### Crystals that contain lanthanum: calculated density of states near the Fermi level and volume per atom

For 7 crystals that contain lanthanum, the table gives the density of states near the Fermi level and volume per atom as we calculate them with optB88-vdW, using CP2K. The mean atomic mass does not come from the calculations: it follows from the formula.

```json
[
  {"crystal": "LaH2", "structure": "fluorite", "DOS within 0.2 eV of the Fermi level (states/eV per atom)": 0.3, "mean atomic mass (u)": 47, "volume per atom (Å³)": 15.034},
  {"crystal": "LaIrSi3", "structure": "I4mm", "DOS within 0.2 eV of the Fermi level (states/eV per atom)": 0.3, "mean atomic mass (u)": 83, "volume per atom (Å³)": 18.619},
  {"crystal": "LaRhGe3", "structure": "I4mm", "DOS within 0.2 eV of the Fermi level (states/eV per atom)": 0.3, "mean atomic mass (u)": 92, "volume per atom (Å³)": 20.923},
  {"crystal": "LaIr2Si2", "structure": "I4/mmm", "DOS within 0.2 eV of the Fermi level (states/eV per atom)": 0.4, "mean atomic mass (u)": 116, "volume per atom (Å³)": 17.948},
  {"crystal": "LaPd2Ge2", "structure": "I4/mmm", "DOS within 0.2 eV of the Fermi level (states/eV per atom)": 0.5, "mean atomic mass (u)": 99, "volume per atom (Å³)": 20.241},
  {"crystal": "LaIn2", "structure": "Imma", "DOS within 0.2 eV of the Fermi level (states/eV per atom)": 0.8, "mean atomic mass (u)": 123, "volume per atom (Å³)": 29.033},
  {"crystal": "LaCo2Si2", "structure": "I4/mmm", "DOS within 0.2 eV of the Fermi level (states/eV per atom)": 0.8, "mean atomic mass (u)": 63, "volume per atom (Å³)": 16.331}
]
```

As a tendency, the table pairs a larger volume per atom with a higher mean atomic mass. The tendency does not hold for LaRhGe3 and LaIr2Si2. Although LaRhGe3 has the larger volume per atom of the two, 20.923 Å³ against 17.948 Å³, its mean atomic mass of 92 u is lower than the 116 u of LaIr2Si2. LaIn2 has the largest volume per atom in the table, 29.033 Å³, and LaH2 has the smallest volume per atom, 15.034 Å³.